This table holds calculated values for 12 films that contain silicon. It gives their density of states near the Fermi level and work function. PBE in SIESTA 5.4.2 was used. Relaxation of the structures was done earlier, with PBEsol.

| crystal | crystal structure | film | DOS within 0.2 eV of the Fermi level (states/eV per atom) | work function (eV) |
|---|---|---|---|---|
| TiNiSi(010) | Pnma | 7.3 Å | 1.020 | 4.15 |
| TiSi(001) | Pnma | 9.9 Å | 0.839 | 3.82 |
| Ru2Si(001) | Pnma | 14.8 Å | 0.830 | 4.48 |
| Ta2Si(101) | I4/mcm | 5.8 Å | 0.824 | 3.63 |
| TiSi2(001) | – | 11 Å, Ti at the surface | 0.556 | 3.46 |
| VReSi4(100) | C2/m | 11.5 Å | 0.522 | 4.37 |
| PdSi(010) | Pnma | 3.5 Å | 0.504 | 4.54 |
| TiTa2Si6(001) | C222 | 19.7 Å | 0.485 | 3.95 |
| Si3C(11-20) | P3m1 | 5.0 Å | 0.461 | 5.03 |
| PtSi(001) | Pnma | 8.9 Å | 0.439 | 4.70 |
| NiPdSi2(100) | Pmn2_1 | 11.9 Å | 0.380 | 4.51 |
| NiPdSi4(11-20) | R-3m | 7.9 Å | 0.277 | 4.59 |

Crystals with a larger work function mostly have a lower density of states near the Fermi level. Compare TiNiSi(010) and TiSi2(001). TiNiSi(010) has a larger work function, 4.15 eV against 3.46 eV. Yet its density of states near the Fermi level is higher, 1.020 states/eV per atom against 0.556 states/eV per atom. The density of states near the Fermi level ranges from 0.277 states/eV per atom for NiPdSi4(11-20) to 1.020 states/eV per atom for TiNiSi(010). Split the table into the 3 crystals that contain palladium and the rest. The mean density of states near the Fermi level is 0.387 states/eV per atom for the first group and 0.664 states/eV per atom for the second.